Table of formation energy, density and mean nearest-neighbour distance for crystals that contain titanium

Calculations with PBEsol in VASP 6.6.1 provide the formation energy, density and mean nearest-neighbour distance of 11 crystals that contain titanium, which are given in the table below.

```
crystal        structure  formation energy (eV/atom)  density (g/cm³)  mean nearest-neighbour distance (Å)
Ti2NbSiC4           P3m1                     -0.0607              4.4                                1.980
ZrTiCu2               Cm                     -0.0736              7.2                                2.619
TiFeCoNi            Pmm2                     -0.1977              7.8                                2.485
TiAlTlAs2          P-4m2                     -0.2014              5.8                                2.654
TiCu4GeSe6            Cm                     -0.3743              5.6                                2.376
Ti2CoPd             Pmma                     -0.4576              7.8                                2.529
TiTa3C2             C2/m                     -0.6599             12.7                                2.161
ZrHfTi3MoN6           Cm                     -1.6817              8.0                                2.111
ZrTi2Pb3O9          Cmm2                     -2.4675              8.0                                2.018
Ti2VWO8             Pmmm                     -2.6593              6.1                                1.942
Li4ZrTiSi2O10       P4mm                     -2.8361              3.4                                1.772
```

The highest density is found for TiTa3C2 and the lowest for Li4ZrTiSi2O10. Knowing the density of a crystal in this table does not allow a reliable estimate of its mean nearest-neighbour distance.